## Calculated effective electron masses for crystals of three elements

The table below covers 11 crystals of three elements. Its columns give the effective electron masses. None of these values was measured. They come from PBE calculations in GPAW 26.7.0. The geometry of each crystal was relaxed earlier, using rev-vdW-DF2. The column for mean atomic mass needs no calculation. The formula gives it directly.

<table>
<tr><th>crystal</th><th>electron mass (mₑ)</th><th>mean atomic mass (u)</th></tr>
<tr><td>Ge3SnCl8 (P-6m2)</td><td>1.8</td><td>51.7</td></tr>
<tr><td>Ge3SnBr8 (P-6m2)</td><td>1.3</td><td>81.3</td></tr>
<tr><td>MnSnCl6 (R3)</td><td>1.2</td><td>48.3</td></tr>
<tr><td>Ge3SnI8 (P-6m2)</td><td>0.9</td><td>112.6</td></tr>
<tr><td>MoTeSe (P-6m2)</td><td>0.7</td><td>100.8</td></tr>
<tr><td>CdPbBr4 (P2/m)</td><td>0.7</td><td>106.5</td></tr>
<tr><td>PtBrCl (Cc)</td><td>0.6</td><td>103.5</td></tr>
<tr><td>LiAsO2 (P4mm)</td><td>0.5</td><td>28.5</td></tr>
<tr><td>CdPbO2 (P4/nmm)</td><td>0.5</td><td>87.9</td></tr>
<tr><td>Na2ICl (Amm2)</td><td>0.4</td><td>52.1</td></tr>
<tr><td>ZnSnTe2 (Pmn2_1)</td><td>0.1</td><td>109.8</td></tr>
</table>

The mean atomic mass and the effective electron mass do not follow each other in any clear way in this set.